## Crystals of space group P3m1 that contain nitrogen: elastic constant C44 and volume per atom

This brief covers 15 crystals of space group P3m1 that contain nitrogen. Their elastic constant C44 and volume per atom, as listed in the table, were calculated with PET-OMAD-S in UPET 0.3.1.

```
crystal	C44 (GPa)	volume per atom (Å³)
HgSnAsN	17.08	22.11
InBSbN	23.05	17.04
Y2AlInN4	25.22	15.39
TiZnN2	27.52	10.45
GaIn4As3N8	30.56	14.45
Y3Ga2InN6	37.18	15.30
Al3Ga5As5N3	37.24	17.98
Ti8V2C3N3	39.03	11.18
AlGa3PN3	66.46	13.17
ScAl2Ga3N6	68.58	11.53
HfTaV2N4	131.68	9.64
TaV2RuCN3	186.50	9.37
Hf2VCN2	187.20	10.64
HfTi2Mo3N6	197.13	9.98
TiMo3CN3	200.00	9.82
```

Crystals with a higher elastic constant C44 tend to have a smaller volume per atom. AlGa3PN3 and TiZnN2 run against this tendency. The elastic constant C44 of AlGa3PN3 is higher (66.46 GPa against 27.52 GPa), yet its volume per atom is larger (13.17 Å³ against 10.45 Å³). Averaged over the 3 crystals that contain hafnium, the elastic constant C44 is 172.00 GPa. For the remaining crystals the mean is 63.20 GPa. Among the crystals listed, TiMo3CN3 has the highest elastic constant C44 (200.00 GPa) and HgSnAsN the lowest (17.08 GPa).

These results do not indicate whether each crystal can actually be prepared. Some of the crystals exist only in calculations.